For 9 crystals of two elements, the band gaps were obtained from EV93 calculations in VASP 6.6.1 and are collected in the following table. The atomic positions and cell parameters had been optimized with HSE06+D3 before these calculations were performed. The values of the mean atomic mass follow from the formula of each crystal and are not computed quantities.

```
crystal            band gap (eV)  mean atomic mass (u)
HfSe2 (CdI2 type)          0.727                112.14
HgO (Pnma)                 1.555                108.29
Sb2Se3 (Pnma)              1.153                 96.09
CS2 (Pbcn)                 3.225                 25.38
SO2 (Aea2)                 3.026                 21.35
CO2 (Pbcn)                 6.917                 14.67
CO2 (Pa-3)                 7.191                 14.67
CO2 (rutile)               6.939                 14.67
CO2 (P4_2/mnm)             6.931                 14.67
```

- A tendency for the mean atomic mass to be lower in crystals whose band gap is larger can be seen in the table.
- A deviation is observed for HgO compared with Sb2Se3. Its band gap is larger (1.555 eV against 1.153 eV), but its mean atomic mass (108.29 u) is higher than that of Sb2Se3 (96.09 u).
- Averaged over the 5 crystals that contain carbon, the band gap is 6.241 eV. For the rest of the table, the average is 1.615 eV.